## Results for films that contain cobalt: maximum atomic spin moment, work function and density of states near the Fermi level

The following table holds 15 films that contain cobalt together with their maximum atomic spin moment, work function and density of states near the Fermi level, all calculated by me with BLYP in SIESTA 5.4.2. I did not relax the structures again, as this had been done beforehand with PBEsol.

```
crystal         crystal structure                    film  max. spin moment of an atom (μB)  work function (eV)  DOS within 0.2 eV of the Fermi level (states/eV per atom)
Ti2Co(110)                 I4/mmm                  10.4 Å                               0.1                3.04                                                       1.16
MnCoSi(100)                  Pnma                   5.6 Å                               3.4                3.30                                                       0.66
FeCoNi(100)                  I4mm                   3.7 Å                               2.9                3.71                                                       1.19
CoAg(10-10)                  R-3m                   5.4 Å                               1.8                4.03                                                       1.18
AlFe2Co(110)               P4/mmm                   5.8 Å                               2.5                4.04                                                       1.06
FeCoSi(110)                     –  8 Å, Fe at the surface                               2.7                4.08                                                       0.88
Mn2CoNi(110)               P4/mmm                   8.1 Å                               3.5                4.09                                                       1.13
FeCo2NiB2(110)               Fmm2                   5.4 Å                               2.7                4.13                                                       0.79
Co3Rh(311)             Cu3Au type                   4.3 Å                               1.9                4.17                                                       1.27
MnCoNiPd(110)                Pmm2                   6.3 Å                               3.8                4.21                                                       0.89
Fe5Co(010)                   Cmmm                  17.9 Å                               2.6                4.26                                                       0.73
CoPd(001)                    C2/m                  13.1 Å                               1.9                4.38                                                       1.23
CoCu3(110)                   Pmmm                   8.1 Å                               1.6                4.53                                                       0.95
FeCoPt2(110)                 Pmmm                   4.3 Å                               3.1                4.66                                                       1.06
CoNiPt2(110)                 Pmmm                   8.6 Å                               1.9                4.75                                                       1.20
```

I looked for a connection between the work function and the density of states near the Fermi level but see none that is clear. For Co3Rh(311) the work function is 4.17 eV, for MnCoNiPd(110) it is 4.21 eV, nearly the same value. The density of states near the Fermi level, in contrast, is 1.27 states/eV per atom for Co3Rh(311) and 0.89 states/eV per atom for MnCoNiPd(110).